Density of states near the Fermi level, formation energy and band gap across a set of crystals that contain zinc

We have now calculated the density of states near the Fermi level, formation energy and band gap for 8 crystals that contain zinc, using PBE in VASP, and the results are collected in the table.

| crystal | structure | DOS within 0.2 eV of the Fermi level (states/eV per atom) | formation energy (eV/atom) | band gap (eV) |
|---|---|---|---|---|
| LiY3Zn2Pd2 | R-3m | 1.0 | -0.33 | 0.00 |
| Zn3CuO4 | Pm | 0.6 | -1.14 | 0.00 |
| Zn3GaAu3Sb | R3m | 0.3 | -0.05 | 0.00 |
| Zn5Te4Se | C2/m | 0.3 | -0.21 | 0.00 |
| MnZn3 | P6_3/mmc | 0.4 | -0.01 | 0.00 |
| ZnCuSO | Pmmm | 0.5 | -0.26 | 0.00 |
| Zn2Al3Ni5 | P4/mmm | 0.5 | -0.50 | 0.00 |
| ZnCu2O3 | Immm | 0.6 | -0.69 | 0.00 |

Where the formation energy is higher, the density of states near the Fermi level is usually lower. The trend does not hold for LiY3Zn2Pd2 compared with Zn3CuO4. With -0.33 eV/atom against -1.14 eV/atom, LiY3Zn2Pd2 has the higher formation energy, but its density of states near the Fermi level of 1.0 states/eV per atom is higher than that of Zn3CuO4, which is 0.6 states/eV per atom. The formation energy ranges from -1.14 eV/atom for Zn3CuO4 up to -0.01 eV/atom for MnZn3. With PBE, calculated band gaps tend to come out smaller than measured ones.